SIESTA 5.4.2 calculations at the PBE level supplied the densities of states near the Fermi level of the 6 crystals of space group R3m collected here. Before these calculations, the crystal structures were relaxed with rev-vdW-DF2. Mean atomic masses are fixed by the formula alone and are not outputs of the calculations.

```
crystal,DOS within 0.2 eV of the Fermi level (states/eV per atom),mean atomic mass (u)
InB4As5,0.202,53.27
PbSnS3,0.152,84.42
NiPt3Te4,0.496,144.29
NiPt3S4,0.575,96.52
GaB4As5,0.046,48.76
NiPt3Se4,0.562,119.98
```

- In most rows, density of states near the Fermi level and mean atomic mass move together: a higher density of states near the Fermi level usually comes with a higher mean atomic mass.
- The rule does not hold for every pair. NiPt3S4 has a higher density of states near the Fermi level than NiPt3Te4 (0.575 states/eV per atom against 0.496 states/eV per atom), yet a lower mean atomic mass (96.52 u against 144.29 u).
- Averaged over the 3 crystals that contain nickel, the density of states near the Fermi level comes to 0.544 states/eV per atom. For the others it is 0.133 states/eV per atom.
- At the top stands NiPt3S4, whose density of states near the Fermi level of 0.575 states/eV per atom is the highest in the table. At the other end lies GaB4As5, at 0.046 states/eV per atom.
- Replacing one element, step by step, by the one below it in the same group lowers the density of states near the Fermi level throughout: NiPt3S4 0.575 states/eV per atom, NiPt3Se4 0.562 states/eV per atom, NiPt3Te4 0.496 states/eV per atom.